Each row of the table is one of 14 films that contain antimony. The columns give the band gap and ionisation energy. These are results of WC calculations in GPAW 26.7.0. These calculations start from structures relaxed with PBE.

```
crystal            crystal structure    film  band gap (eV)  ionisation energy (eV)
Ga2SbAs(11-20)                   R3m   6.4 Å            0.2                   4.751
Ge2Sb2Te5(010)                    Cm  12.2 Å            0.5                   4.522
InSb(110)                zinc blende  14.1 Å            0.4                   4.550
Al2InSb2As(11-20)               P3m1   6.6 Å            0.2                   4.990
BiSbTe2Se(010)                    Cm   8.5 Å            0.9                   4.848
GaInSbAs(11-20)                  R3m   4.4 Å            1.3                   4.970
AlGa2Sb2As(100)                 Imm2   4.3 Å            0.9                   4.827
Al3SbAs2(11-20)                 P3m1   4.2 Å            1.8                   5.358
Ga3SbAsP(11-20)                 P3m1   4.1 Å            1.4                   5.255
GaIn2SbP2(11-20)                P3m1   6.4 Å            0.5                   5.065
AlInBiSb(11-20)                  R3m   9.2 Å            0.6                   4.551
Na3Sb(10-10)                P6_3/mmc   4.6 Å            0.4                   2.758
AlGaSbP(11-20)                   R3m   8.3 Å            1.0                   5.052
PbSb2O6(11-20)                 P-31m   8.1 Å            2.2                   7.008
```

As a rule, a higher ionisation energy goes with a larger band gap in this table. Not every pair follows the trend. For Al2InSb2As(11-20), the ionisation energy is 4.990 eV and the band gap is 0.2 eV. For AlInBiSb(11-20), they are 4.551 eV and 0.6 eV. So Al2InSb2As(11-20) has the higher ionisation energy but the smaller band gap. The ionisation energy ranges from 2.758 eV for Na3Sb(10-10) to 7.008 eV for PbSb2O6(11-20).